## Table of volume per atom and density: crystals that contain molybdenum

Below are calculated values of the volume per atom and density for 19 crystals that contain molybdenum. The method throughout was SevenNet-0, run in SevenNet. Unlike the other columns, the mean atomic mass is not a computed quantity but follows from the formula.

```
crystal     structure  volume per atom (Å³)  density (g/cm³)  mean atomic mass (u)
W5Mo2            Fmmm                16.184            16.29                 158.7
TaW2Mo        Heusler                16.558            16.16                 161.1
NiPtMo2          Pmm2                14.501            12.76                 111.4
Co5Ir3Mo8        Fmm2                13.780            12.34                 102.4
WMo3             Cmmm                16.017            12.23                 117.9
HfMo3N4          P2/m                10.448            10.38                  65.3
HfMoSi           Pnma                16.675            10.04                 100.8
CoMo15          Pm-3m                15.620             9.95                  93.6
Co4RuMo3           C2                13.106             9.89                  78.1
Mo3Sn        P6_3/mmc                17.158             9.84                 101.6
FeMo        CsCl type                13.268             9.50                  75.9
Mn2Mo        P6_3/mmc                12.371             9.21                  68.6
CrMo3N4         P-3m1                 9.796             8.39                  49.5
NbMoCN             C2                10.976             8.13                  53.7
VMo3Si4Ge4       Imm2                14.297             7.18                  61.8
Al2WMoN4         P3m1                11.617             6.96                  48.7
Al5CuWMo       P4/mmm                14.802             6.71                  59.8
Ba2ZnMoO6       Fm-3m                13.938             6.34                  53.2
MoSi2          P6_222                13.559             6.21                  50.7
```

There is a general tendency in the table for a higher density to go with a higher mean atomic mass, although it does not hold for every pair. HfMo3N4 goes against this: its density is higher than that of Mo3Sn (10.38 g/cm³ against 9.84 g/cm³), yet its mean atomic mass is lower (65.3 u against 101.6 u).

The lower density of Mo3Sn comes entirely from the room its atoms take up (17.158 Å³ per atom, against 10.448 Å³ for HfMo3N4), which outweighs their greater mass. For density, the extremes are W5Mo2 at 16.29 g/cm³ and MoSi2 at 6.21 g/cm³, the former being the highest and the latter the lowest in the set.